The following table lists 12 films that contain nitrogen together with their ionisation energy, band gap and electron affinity, values that were obtained from PBE calculations carried out in CP2K. Before these calculations were carried out, the crystal structures had been relaxed with a different method, PBEsol.

| crystal | crystal structure | film | ionisation energy (eV) | band gap (eV) | electron affinity (eV) |
|---|---|---|---|---|---|
| YAlN2(11-20) | P3m1 | 3.4 Å | 3.7 | 1.8 | 1.914 |
| CsReN2F2(001) | C2/c | 12.2 Å | 5.1 | 1.7 | 3.443 |
| Y2Si3N4O3(100) | P-42_1m | 7.6 Å | 4.4 | 1.4 | 3.041 |
| Al2PN(11-20) | R3m | 6.9 Å | 5.4 | 1.4 | 4.008 |
| LiMgN(101) | – | 12 Å, Li at the surface | 3.2 | 1.3 | 1.856 |
| AlGa2N3(010) | Imm2 | 4.7 Å | 5.3 | 1.3 | 4.012 |
| Al3InN4(11-20) | P3m1 | 4.8 Å | 5.3 | 1.2 | 4.090 |
| Li2ZrN2(10-11) | P-3m1 | 7.5 Å | 3.4 | 1.0 | 2.411 |
| Sr3GaN3(0001) | P6_3/m | 13.4 Å | 3.4 | 0.7 | 2.673 |
| AlGaAsN(11-20) | P3m1 | 5.4 Å | 5.0 | 0.5 | 4.439 |
| AlIn3N4(11-20) | P3m1 | 5.1 Å | 5.2 | 0.5 | 4.653 |
| ScAlN2(10-10) | R-3m | 5.3 Å | 4.5 | 0.4 | 4.035 |

The ionisation energy and the electron affinity broadly move together in this set, so that crystals with a higher ionisation energy mostly show a larger electron affinity as well. Al2PN(11-20) runs against this tendency: its ionisation energy of 5.4 eV is higher than that of AlGaAsN(11-20) (5.0 eV), yet its electron affinity, 4.008 eV, is smaller than the 4.439 eV found for AlGaAsN(11-20).

The comparison of CsReN2F2(001) with ScAlN2(10-10) gives a further exception. Here the higher ionisation energy belongs to CsReN2F2(001) (5.1 eV, against 4.5 eV for ScAlN2(10-10)), while the electron affinity of CsReN2F2(001), at 3.443 eV, is smaller than the 4.035 eV found for ScAlN2(10-10). The highest ionisation energy in the table is found for Al2PN(11-20), namely 5.4 eV, and the lowest for LiMgN(101), namely 3.2 eV. The 7 crystals that contain aluminium have a mean ionisation energy of 4.9 eV, while the remaining ones have a mean of 3.9 eV.